### Germanium vacancies, maximum shift of a host atom and outward shift of the neighbours

I calculated the maximum shift of a host atom and outward shift of the neighbours of 12 germanium vacancies with r2SCAN in the unnamed plane-wave code, and the table below lists the results.

```
crystal    crystal structure                                       defect  max. shift of a host atom (Å)  mean outward shift of neighbours (Å)
Mg2HfGeO6                 R3                 Ge vacancy, cell of 39 atoms                           0.35                                  0.27
Si2Ge3Sn                  Cm   Ge vacancy (site 4 of 4), cell of 35 atoms                           0.11                                 -0.02
Ge7Sn                   Amm2   Ge vacancy (site 5 of 5), cell of 31 atoms                           0.25                                 -0.04
W5Ge3               P6_3/mcm                 Ge vacancy, cell of 31 atoms                           0.31                                 -0.12
Si4GeC                  P3m1                 Ge vacancy, cell of 23 atoms                           0.30                                 -0.28
Si11Ge3                   Cm   Ge vacancy (site 3 of 3), cell of 55 atoms                           0.43                                 -0.30
SiGe9                    R3m   Ge vacancy (site 5 of 9), cell of 29 atoms                           0.42                                 -0.31
GeSn             zinc blende                 Ge vacancy, cell of 31 atoms                           0.33                                 -0.33
Ge15Sn                  P3m1  Ge vacancy (site 1 of 15), cell of 47 atoms                           0.37                                 -0.35
Si3Ge7C4                 R3m   Ge vacancy (site 5 of 7), cell of 41 atoms                           0.42                                 -0.35
SiGe4                   Imm2   Ge vacancy (site 3 of 5), cell of 29 atoms                           0.89                                 -0.46
Si3Ge                   P3m1   Ge vacancy (site 3 of 4), cell of 47 atoms                           1.91                                 -0.58
```

I see the maximum shift of a host atom and the outward shift of the neighbours moving in opposite directions in most cases: a crystal with a larger maximum shift of a host atom usually has a smaller outward shift of the neighbours. An exception I find is the Ge vacancy in Mg2HfGeO6, whose maximum shift of a host atom (0.35 Å) is larger than that of the Ge vacancy in Si4GeC (0.30 Å) while its outward shift of the neighbours (0.27 Å) is larger than that of the Ge vacancy in Si4GeC (-0.28 Å).

A further exception appears when I compare the Ge vacancy in Si11Ge3 with the Ge vacancy in Ge15Sn. The Ge vacancy in Si11Ge3 has the larger maximum shift of a host atom of the two, 0.43 Å against 0.37 Å, yet the outward shift of the neighbours of the Ge vacancy in Si11Ge3 is larger, with -0.30 Å against -0.35 Å for the Ge vacancy in Ge15Sn. Of all entries, the Ge vacancy in Si3Ge comes out with the largest maximum shift of a host atom (1.91 Å), while the Ge vacancy in Si2Ge3Sn has the smallest (0.11 Å).